Listed below are 6 crystals with the Heusler structure that contain silver and their Poisson's ratio, maximum zone-centre phonon frequency without LO shift, shear modulus and lattice parameter a, each computed in UPET with PET-OMAD-S.

```
crystal  Poisson's ratio  max. phonon at Γ, no LO shift (cm⁻¹)  shear modulus (GPa)   a (Å)
ScInAg2             0.35                                   201                29.75  6.6759
ScAlAg2             0.36                                   236                29.19  6.5079
Li2InAg             0.31                                   373                18.25  6.3948
Cd2AgAu             0.42                                   132                17.78  6.6216
ScGaAg2             0.42                                   215                16.24  6.4931
MgInAg2             0.40                                   203                16.08  6.6447
```

The maximum zone-centre phonon frequencies without LO shift roughly run against the lattice parameters a, with the lower maximum zone-centre phonon frequencies without LO shift found mostly among the crystals of larger lattice parameter a. Compare ScInAg2 and Cd2AgAu: the lattice parameter a is larger for ScInAg2 (6.6759 Å against 6.6216 Å), whereas the maximum zone-centre phonon frequency without LO shift of ScInAg2 is higher (201 cm⁻¹ against 132 cm⁻¹). This does not follow the tendency.